Using VASP 6.6.1 with PBE, volume per atom and density were computed for 11 crystals of space group C2/m, and these values make up the table below. Compared with measurement, PBE usually gives slightly larger volumes and therefore slightly lower densities.

| crystal | volume per atom (Å³) | density (g/cm³) |
|---|---|---|
| MnH4Cl2O2 | 13.978 | 2.1 |
| MgAl10In | 17.794 | 3.2 |
| Zn2Al5 | 16.205 | 3.9 |
| Al2Se3 | 22.834 | 4.2 |
| LuAlS3 | 21.076 | 4.7 |
| Sb4Te3S3 | 30.883 | 5.2 |
| Mn4AlGaP4 | 13.159 | 5.6 |
| MnO | 10.588 | 5.6 |
| ZrNb5N6 | 11.028 | 8.0 |
| PbBi | 34.996 | 9.9 |
| Cu2Pd5 | 14.460 | 10.8 |

The volume per atom ranges from 10.588 Å³ for MnO up to 34.996 Å³ for PbBi. Within this table, volume per atom and density show no clear relation.

Recall that the density equals the mean atomic mass over the volume per atom. If the mass is in u and the volume in Å³, a factor of 1.6605 converts the result to g/cm³. Splitting the table helps. For the 3 crystals that contain manganese, the mean volume per atom is 12.575 Å³, and for the remaining ones it is 21.160 Å³.